**Calculated mean nearest-neighbour distance and surface energy of films with (10-11) faces**

The table below holds the mean nearest-neighbour distance and surface energy of 7 films with (10-11) faces. All values were calculated with CHGNet 0.3.0 in the chgnet package.

```
crystal       crystal structure   film  mean nearest-neighbour distance (Å)  surface energy (J/m²)
Ni(10-11)                   hcp  7.5 Å                                 2.45                  1.871
B(10-11)                   R-3m  8.0 Å                                 1.70                  1.101
AlCo(10-11)                R-3m  9.3 Å                                 2.43                  0.894
Ag(10-11)              P6_3/mmc  9.0 Å                                 2.89                  0.541
Mg3Cd(10-11)           P6_3/mmc  3.7 Å                                 3.05                  0.463
Zn(10-11)                   hcp  8.3 Å                                 2.66                  0.363
TiO2(10-11)              P6_222  7.8 Å                                 1.82                  0.282
```

No evident pattern links the surface energy to the mean nearest-neighbour distance among these crystals. In the table, the highest surface energy belongs to Ni(10-11) (1.871 J/m²) and the lowest surface energy to TiO2(10-11) (0.282 J/m²).